### A look at crystals of four elements through their minimum optical phonon frequency and elastic constant C13

What follows is a table of 7 crystals of four elements. For each, the minimum optical phonon frequency and elastic constant C13 come from calculations with MACE-MPA-0, carried out in MACE 0.3.16.

| crystal | structure | min. optical phonon at Γ (cm⁻¹) | C13 (GPa) |
|---|---|---|---|
| Na2NbSbO6 | P4/mmm | -108.78 | 66.16 |
| Sr2YRuO6 | R-3 | 38.77 | 91.61 |
| TaCd2BiO6 | R-3 | -60.07 | 93.89 |
| Li2ReMoO6 | R-3 | 155.99 | 97.11 |
| Co5Ni2Si2Ge2 | P3m1 | 76.91 | 97.75 |
| YTaSi2O8 | I-4 | 154.72 | 129.65 |
| Hf3TiC3N | R3m | 89.98 | 139.52 |

- As a rule of thumb, the elastic constant C13 follows the minimum optical phonon frequency here. A crystal whose minimum optical phonon frequency is higher mostly has an elastic constant C13 that is higher.
- The tendency does not hold everywhere. Compared with Hf3TiC3N, Li2ReMoO6 has a higher minimum optical phonon frequency (155.99 cm⁻¹ against 89.98 cm⁻¹) but a lower elastic constant C13 (97.11 GPa against 139.52 GPa).
- No crystal here exceeds Hf3TiC3N in elastic constant C13, which reaches 139.52 GPa, and none falls below Na2NbSbO6, at 66.16 GPa.
- Compare Li2ReMoO6 and YTaSi2O8. Their minimum optical phonon frequency hardly differs, at 155.99 cm⁻¹ and 154.72 cm⁻¹, while their elastic constant C13 is clearly apart, at 97.11 GPa and 129.65 GPa.

The table gives the phonon frequencies of the structure. Where a frequency appears with a minus sign, it is in fact imaginary, and the structure in this form is unstable.